The work function and surface energy shown here for 6 films that contain tin are calculated values. ABINIT was used, with PBE as the method.

```json
[
  {"crystal": "SnSiO4(100)", "crystal structure": "C2", "film": "9.9 Å", "work function (eV)": 6.93, "surface energy (J/m²)": 1.294},
  {"crystal": "PtSn4(001)", "crystal structure": "Ccce", "film": "9.8 Å", "work function (eV)": 4.34, "surface energy (J/m²)": 0.593},
  {"crystal": "ScTaPd2Sn2(11-20)", "crystal structure": "R3m", "film": "6.7 Å", "work function (eV)": 4.29, "surface energy (J/m²)": 1.588},
  {"crystal": "AgSn2(111)", "crystal structure": "fluorite", "film": "3.9 Å", "work function (eV)": 4.18, "surface energy (J/m²)": 0.353},
  {"crystal": "In4Sn(010)", "crystal structure": "C2/m", "film": "3.6 Å", "work function (eV)": 3.97, "surface energy (J/m²)": 0.387},
  {"crystal": "Ba2Sn(010)", "crystal structure": "Pnma", "film": "5.7 Å", "work function (eV)": 1.98, "surface energy (J/m²)": 0.345}
]
```

- The work function of SnSiO4(100), 6.93 eV, is the largest value in the table. At the other end, 1.98 eV is obtained for Ba2Sn(010).
- A tendency can be seen for the work function to be larger in crystals whose surface energy is higher.
- This does not hold for every pair. ScTaPd2Sn2(11-20) has a higher surface energy than SnSiO4(100) (1.588 J/m² against 1.294 J/m²), but a smaller work function (4.29 eV against 6.93 eV).